Using PBE+D4 in VASP, we calculated the band gap and mean nearest-neighbour distance of 7 crystals that contain barium, and the results are collected in the table below. The mean atomic mass is given by the formula of each crystal, not by the calculations.

```
crystal   structure  band gap (eV)  mean nearest-neighbour distance (Å)  mean atomic mass (u)
Ba2ZnN2      I4/mmm          0.494                                 2.15                  73.6
Ba2CaN2      I4/mmm          0.000                                 2.46                  68.6
BaAg2Se2     I4/mmm          0.737                                 2.89                 102.2
Ba4TeSe3      Pm-3m          1.834                                 3.35                 114.2
Ba2TeSe      P4/mmm          1.703                                 3.40                 120.3
Ba4Te3Se      Pm-3m          1.646                                 3.45                 126.4
BaTe      rock salt          1.569                                 3.49                 132.5
```

A larger mean nearest-neighbour distance tends to go with a higher mean atomic mass in this table. The comparison of Ba2CaN2 with Ba2ZnN2 goes against the trend. With 2.46 Å to 2.15 Å, Ba2CaN2 has the larger mean nearest-neighbour distance, but with 68.6 u to 73.6 u, its mean atomic mass is the lower of the two. BaTe has the largest mean nearest-neighbour distance in the table, 3.49 Å, and Ba2ZnN2 the smallest mean nearest-neighbour distance, 2.15 Å. PBE+D4 generally underestimates band gaps compared with measured values.